### Calculated estimated Vickers hardness, elastic constant C33 and elastic constant C12 for crystals of space group P3m1

For 11 crystals of space group P3m1 I have put together the estimated Vickers hardness, elastic constant C33 and elastic constant C12 below. None of these numbers are measured. They come from MACE-MPA-0 calculations run in MACE 0.3.16.

```
crystal      estimated Vickers hardness (GPa)  C33 (GPa)  C12 (GPa)
GaIn2As3                                 3.34       99.2         37
Ga2InBSb4                                3.45      109.4         36
Ga4In4As5P3                              4.07      124.2         46
GaInP2                                   4.79      129.1         52
Al2GaSbP2                                5.19      142.0         51
Al2GaB3P6                                6.26      220.7         59
Si11Sn                                   6.49      184.3         54
GaB3As4                                  6.66      195.8         61
Al2Ga4PN5                               10.63      268.9         78
AlGaInN3                                12.18      324.6         98
Al2Ga3InN6                              13.71      355.1         98
```

Of the crystals in the table, Al2Ga3InN6 has the highest elastic constant C33 (355.1 GPa) and GaIn2As3 the lowest elastic constant C33 (99.2 GPa). The elastic constant C33 and the estimated Vickers hardness mostly move together in this table, with a higher elastic constant C33 usually meaning a higher estimated Vickers hardness. The tendency does not hold for Al2GaB3P6 and Si11Sn. Although Al2GaB3P6 has a higher elastic constant C33 (220.7 GPa against 184.3 GPa), its estimated Vickers hardness (6.26 GPa) is lower than that of Si11Sn (6.49 GPa). Among the 3 crystals that contain nitrogen, the elastic constant C33 averages 316.2 GPa, while the other crystals average 150.6 GPa.